This brief covers 8 crystals that contain silicon. The volume per atom, density and minimum direct gap in the table come from my RPBE calculations in SIESTA.

```
crystal                volume per atom (Å³)  density (g/cm³)  minimum direct gap (eV)
Mg2SiO4 (spinel)                      9.975              3.3                    4.406
HfSi2SnO8 (Immm)                     10.604              6.3                    1.824
HfSi2SnO8 (Pmmm)                     10.863              6.1                    1.322
GeSiC2 (R3m)                         12.154              4.3                    2.117
Si2SnO6 (C2)                         14.860              3.4                    3.194
TiSi2O6 (C2)                         14.967              2.5                    4.158
HfNiSi (half-Heusler)                16.498              8.9                    1.244
HgSiCS (P3m1)                        16.662              6.8                    0.203
```

The minimum direct gap and the density tend to move in opposite directions in this table. I note an exception in Mg2SiO4 and TiSi2O6. The minimum direct gap is 4.406 eV for Mg2SiO4 and 4.158 eV for TiSi2O6, and the density is 3.3 g/cm³ and 2.5 g/cm³, so the density of Mg2SiO4 is higher.

For minimum direct gap, the range runs from 0.203 eV for HgSiCS up to 4.406 eV for Mg2SiO4. Averaged over the 5 crystals that contain oxygen, the minimum direct gap is 2.981 eV, against 1.188 eV for the rest.

RPBE tends to overestimate volumes slightly. The densities here are correspondingly slightly too low.